The following table presents the Fermi velocity and density of states near the Fermi level of 15 crystals of space group P3m1, as calculated with PBE using Quantum ESPRESSO. The calculations rest on crystal structures obtained beforehand by relaxation with PBEsol. The mean atomic mass requires no calculation of the crystal, since it is fixed by the chemical formula.

\begin{tabular}{lrrr}
\hline
crystal & mean Fermi velocity (×10⁵ m/s) & mean atomic mass (u) & DOS within 0.2 eV of the Fermi level (states/eV per atom) \\
\hline
Co2TeO & 2.0 & 65.37 & 0.7 \\
Co2IN & 2.2 & 64.69 & 1.0 \\
Co2SO & 2.4 & 41.48 & 0.9 \\
MnCoNi2 & 2.5 & 57.81 & 1.4 \\
VWCN & 2.7 & 65.20 & 0.2 \\
GaAuTeSe & 2.9 & 118.32 & 0.2 \\
Ni2TeO & 3.1 & 65.25 & 0.9 \\
MnCoRu2 & 3.3 & 79.00 & 1.2 \\
TaNbN2 & 3.3 & 75.47 & 0.2 \\
CoNiPt & 3.3 & 104.24 & 1.1 \\
CoIr & 3.5 & 125.58 & 1.1 \\
NiTeSe & 5.5 & 88.42 & 0.5 \\
GaInTeSe & 6.4 & 97.78 & 0.3 \\
SiPbBi2 & 6.5 & 163.31 & 0.3 \\
SiPbAs2 & 6.7 & 96.28 & 0.3 \\
\hline
\end{tabular}

In general, the Fermi velocity tends to be higher where the mean atomic mass is higher. GaAuTeSe and NiTeSe do not follow the tendency. The mean atomic mass is 118.32 u for GaAuTeSe and 88.42 u for NiTeSe, so higher for GaAuTeSe, while the Fermi velocity of GaAuTeSe (2.9 ×10⁵ m/s) is lower than that of NiTeSe (5.5 ×10⁵ m/s). The values of the Fermi velocity span the interval between 2.0 ×10⁵ m/s, found for Co2TeO, and 6.7 ×10⁵ m/s, found for SiPbAs2. On average, the Fermi velocity is 2.7 ×10⁵ m/s for the 7 crystals that contain cobalt and 4.6 ×10⁵ m/s for the others.